# Results on transverse speed of sound, Young's modulus and longitudinal speed of sound for crystals that contain oxygen

For 12 crystals that contain oxygen, transverse speed of sound, Young's modulus and longitudinal speed of sound were calculated with SevenNet 0.13.0 at the SevenNet-l3i5 level, and the results are collected below.

| crystal | transverse speed of sound (km/s) | Young's modulus (GPa) | longitudinal speed of sound (km/s) |
|---|---|---|---|
| Cs2TaNbO6 (P4/mmm) | 3.8 | 267.31 | 6.6 |
| ScAlIn2O6 (R-3) | 3.8 | 205.70 | 6.7 |
| Ba4Zr3HfO12 (Im-3m) | 3.7 | 226.57 | 6.5 |
| Sc2GaInO6 (R3) | 3.6 | 180.47 | 7.1 |
| K2TaBiO6 (Fm-3m) | 3.6 | 211.14 | 6.0 |
| Y2VPO8 (I-4m2) | 3.4 | 129.11 | 6.9 |
| Sc2ZrSiO7 (Cm) | 3.2 | 99.23 | 6.8 |
| LuYSiGeO7 (P1) | 3.2 | 142.82 | 6.2 |
| Sr4MgCdSi4O14 (P-4) | 3.0 | 89.99 | 5.7 |
| Mg2ZnCdO4 (Pm) | 2.8 | 97.84 | 5.9 |
| Mg4Ta2O9 (P321) | 2.8 | 115.60 | 5.1 |
| Ba2SO5 (C2/m) | 1.6 | 30.00 | 3.3 |

The highest Young's modulus in the table belongs to Cs2TaNbO6, at 267.31 GPa, and the lowest to Ba2SO5, at 30.00 GPa. In general, the Young's modulus is higher where the transverse speed of sound is higher, with some exceptions. For ScAlIn2O6 and Ba4Zr3HfO12, things go the other way: ScAlIn2O6 leads in transverse speed of sound with 3.8 km/s against 3.7 km/s, but its Young's modulus is lower, at 205.70 GPa compared with 226.57 GPa. Taking the 3 crystals that contain magnesium separately, their mean Young's modulus is 101.14 GPa, and that of the others 165.82 GPa.